Listed below are 6 crystals of space group R32 together with their density and mean nearest-neighbour distance. The values come from PBE calculations performed in VASP 6.6.1.

| crystal | density (g/cm³) | mean nearest-neighbour distance (Å) |
|---|---|---|
| Sc2PbB2S7 | 2.489 | 2.05 |
| LuScO3 | 6.849 | 2.14 |
| Ti2SnPbO6 | 6.947 | 2.11 |
| YTlO3 | 7.535 | 2.25 |
| Ag5Bi | 10.341 | 2.98 |
| Ta3P2C | 11.706 | 2.43 |

The mean nearest-neighbour distance is largest for Ag5Bi and smallest for Sc2PbB2S7, with values of 2.98 Å and 2.05 Å respectively. Crystals with a larger mean nearest-neighbour distance tend to have a higher density as well, although the trend is not without exceptions. One departure concerns LuScO3 and Ti2SnPbO6. The mean nearest-neighbour distance is 2.14 Å for LuScO3 and 2.11 Å for Ti2SnPbO6, while the density is 6.849 g/cm³ and 6.947 g/cm³ respectively, so the density of LuScO3 is lower despite the larger mean nearest-neighbour distance.